### Electron affinity, minimum direct gap and ionisation energy of films with (100) faces

Here we look at 14 films with (100) faces. Their electron affinity, minimum direct gap and ionisation energy were calculated with HSE06 in VASP 6.6.1 and are given in the table. The crystal structures had been relaxed with PBEsol before these calculations.

| crystal | crystal structure | film | electron affinity (eV) | minimum direct gap (eV) | ionisation energy (eV) |
|---|---|---|---|---|---|
| ZrO2(100) | P4_2/nmc | 7.2 Å | 1.8 | 5.13 | 6.9 |
| GeO2(100) | P4_32_12 | 7.5 Å | 4.5 | 4.47 | 9.0 |
| Li3ICl2(100) | I4/mmm | 3.9 Å | 1.7 | 4.41 | 6.1 |
| TiO2(100) | P4_2/mnm | 6.9 Å | 5.2 | 3.68 | 8.9 |
| MgZn2Te3(100) | – | 11 Å, Te at the surface | 3.1 | 2.85 | 5.9 |
| Pb2SeS(100) | Pmn2_1 | 4.3 Å | 3.0 | 2.39 | 5.2 |
| AlIn2As3(100) | Imm2 | 8.4 Å | 3.6 | 1.91 | 5.5 |
| Si3Ge2(100) | C2/m | 9.8 Å, H-capped | 3.3 | 1.65 | 4.9 |
| LaTeF(100) | P4/nmm | 6.4 Å | 2.9 | 1.60 | 4.5 |
| La2Zn2SbAsO2(100) | – | 8 Å, As at the surface | 1.7 | 1.46 | 3.2 |
| Ga5Sb3AsN(100) | – | 8 Å, N at the surface | 3.7 | 1.39 | 5.1 |
| Al2GaAs3(100) | Imm2 | 6.0 Å | 4.8 | 1.28 | 5.7 |
| MgZnO2(100) | Pmmn | 4.5 Å | 4.1 | 1.19 | 5.2 |
| LiSbTe2(100) | P-42_1m | 14.6 Å | 4.3 | 1.07 | 5.1 |

On the whole, the ionisation energy goes up with the minimum direct gap: where the minimum direct gap is larger, the ionisation energy tends to be higher too. Si3Ge2(100) and Al2GaAs3(100) go against this. Although Si3Ge2(100) has the larger minimum direct gap of the two, 1.65 eV against 1.28 eV, its ionisation energy is lower, 4.9 eV against 5.7 eV. Likewise, LaTeF(100) has a larger minimum direct gap than MgZnO2(100) (1.60 eV and 1.19 eV, respectively), while its ionisation energy is lower (4.5 eV against 5.2 eV).